Calculated band gap and effective electron mass for 9 crystals that contain oxygen are given in the table. The calculations used MVS as implemented in VASP. Structural relaxation was carried out separately, with HSE06, prior to these calculations.

| crystal | structure | band gap (eV) | electron mass (mₑ) |
|---|---|---|---|
| RbNbO3 | R3m | 3.36 | 1.398 |
| Ba2RuBiO6 | Fm-3m | 0.33 | 1.669 |
| BaCaInRuO6 | F-43m | 1.10 | 1.621 |
| BaCaGaRuO6 | F-43m | 0.82 | 1.183 |
| RbK2Nb3O9 | P3m1 | 3.15 | 1.080 |
| Zn2SeO | P-4m2 | 1.36 | 0.175 |
| LuBiO4 | I4_1/a | 1.82 | 0.323 |
| GaAgO2 | R-3m | 1.34 | 0.368 |
| Rb2KNb3O9 | P3m1 | 3.26 | 1.221 |

The largest band gap in the table belongs to RbNbO3 (3.36 eV), and the smallest to Ba2RuBiO6 (0.33 eV). Comparing the effective electron mass with the band gap across the table, no consistent relation emerges. For the 3 crystals that contain niobium, the band gap averages 3.26 eV. The remaining crystals average 1.13 eV.